This table gives calculated values of the density and effective hole mass for 10 crystals that contain oxygen. All values come from revPBE calculations run in SIESTA 5.4.2. With revPBE, calculated volumes tend to be slightly larger than measured ones, which makes the densities slightly too low.

\begin{tabular}{lrrr}
\hline
crystal & structure & density (g/cm³) & hole mass (mₑ) \\
\hline
ScAlAg2O4 & P-3m1 & 5.572 & 0.893 \\
Si3GeO8 & P2/m & 4.556 & 1.350 \\
ScAlBi2O6 & P4/mmm & 7.800 & 1.571 \\
Zr3SiO8 & Immm & 4.987 & 1.789 \\
TiSiO4 & Cmmm & 4.072 & 1.911 \\
LuTa2AlO8 & P2 & 8.142 & 1.918 \\
Li2TaNbO6 & R3 & 5.700 & 1.998 \\
ScGa3O6 & R3 & 5.356 & 2.232 \\
TaVIn2O8 & Amm2 & 5.401 & 2.508 \\
LiBiO3 & R-3 & 6.330 & 3.673 \\
\hline
\end{tabular}

No clear connection between the density and the effective hole mass can be seen in this table. The 3 crystals that contain aluminium have a mean effective hole mass of 1.461 mₑ, the others one of 2.209 mₑ.